## A table of volume per atom and density for crystals of two elements

Here we look at 15 crystals of two elements. For each of them the table gives the volume per atom and density, calculated with PET-MAD-S 1.6+D3(BJ) in UPET.

| crystal | volume per atom (Å³) | density (g/cm³) |
|---|---|---|
| ZnTe (P6_3mc) | 27.97 | 5.728 |
| AgI (zinc blende) | 34.69 | 5.619 |
| Ti3Ga (P6_3/mmc) | 15.90 | 5.571 |
| ZnSe (zinc blende) | 22.34 | 5.364 |
| Li3Bi (Fm-3m) | 17.97 | 5.309 |
| TeI4 (I4_1/amd) | 41.91 | 5.034 |
| CsBr (CsCl type) | 39.21 | 4.506 |
| GaS (P6_3/mmc) | 21.40 | 3.949 |
| ZrS2 (I4_1/amd) | 23.22 | 3.703 |
| RuO4 (P-43n) | 15.19 | 3.608 |
| BaCl2 (fluorite) | 32.41 | 3.556 |
| SbCl3 (P6_3) | 30.53 | 3.102 |
| CaCl2 (fluorite) | 24.65 | 2.492 |
| KCl (CsCl type) | 25.97 | 2.383 |
| Li2S (antifluorite) | 14.85 | 1.712 |

Of all the crystals listed, ZnTe has the highest density, at 5.728 g/cm³. The lowest density belongs to Li2S, at 1.712 g/cm³. Knowing the volume per atom of a crystal here tells us little about its density. Recall that density equals mean atomic mass over volume per atom. Taking the mass in u and the volume in Å³, a factor of 1.6605 turns this ratio into g/cm³. Among the crystals, 4 contain chlorine. Their mean density is 2.883 g/cm³, against 4.555 g/cm³ for the other crystals.